## Crystals that contain iridium: electron mean free path at 300 K and mean nearest-neighbour distance

Here are 14 crystals that contain iridium together with their electron mean free path at 300 K and mean nearest-neighbour distance. These values are calculated, not measured: the method is r2SCAN, and the program is the unnamed code.

```
crystal,electron mean free path at 300 K (nm),mean nearest-neighbour distance (Å)
IrRu3 (P6_3/mmc),7.8,2.652
Sc3Al3Ga2Ir (P-62m),10.3,2.660
IrMo7 (Pm-3),3.3,2.567
Ta3Ir (Pm-3n),11.9,2.646
Ta7Ir (Pm-3),2.5,2.660
Ga4CuIr (I422),3.0,2.579
IrRu (WC type),6.5,2.670
V3Ir (Pm-3n),8.7,2.448
TaAlIr2 (P4/mmm),18.4,2.640
TaIr3 (Cu3Au type),21.4,2.756
Al3NiIrRu (P3m1),29.3,2.524
Cu2Ir (CdI2 type),9.7,2.549
Al5Ir (I4/mcm),6.2,2.564
TiAl5Ir (P4/mmm),8.1,2.584
```

Of all the crystals listed, Al3NiIrRu has the longest electron mean free path at 300 K, 29.3 nm, while Ta7Ir has the shortest, 2.5 nm. The mean nearest-neighbour distance and the electron mean free path at 300 K do not seem to follow each other here in any clear way.